### Formation energy and minimum optical phonon frequency of crystals that contain tantalum

The formation energy and minimum optical phonon frequency given here for 8 crystals that contain tantalum are results of vdW-DF-C09 calculations run in SIESTA.

\begin{tabular}{lrr}
\hline
crystal & formation energy (eV/atom) & min. optical phonon at Γ (cm⁻¹) \\
\hline
Ba2TaAlO6 (Fm-3m) & -3.50 & 144 \\
Ba2TaRuO6 (Fm-3m) & -2.95 & 130 \\
Li2TaNbO6 (R-3) & -2.88 & -82 \\
Li2TaSbO6 (R-3) & -2.33 & 64 \\
TaSO (Cmmm) & -2.01 & 93 \\
TaPb2BiO6 (Pmna) & -1.86 & -154 \\
TaNbN2 (P-6m2) & -1.64 & 152 \\
TaAlRu2 (P4/mmm) & -0.64 & 140 \\
\hline
\end{tabular}

The table shows no clear relation between the formation energy and the minimum optical phonon frequency. The highest minimum optical phonon frequency in the table belongs to TaNbN2, at 152 cm⁻¹, and the lowest to TaPb2BiO6, at −154 cm⁻¹.

In the table of phonon frequencies, imaginary modes are listed as negative numbers. Such modes indicate that the structure is unstable in the given form. The calculations say nothing about whether each crystal can actually be made. Several of them are hypothetical.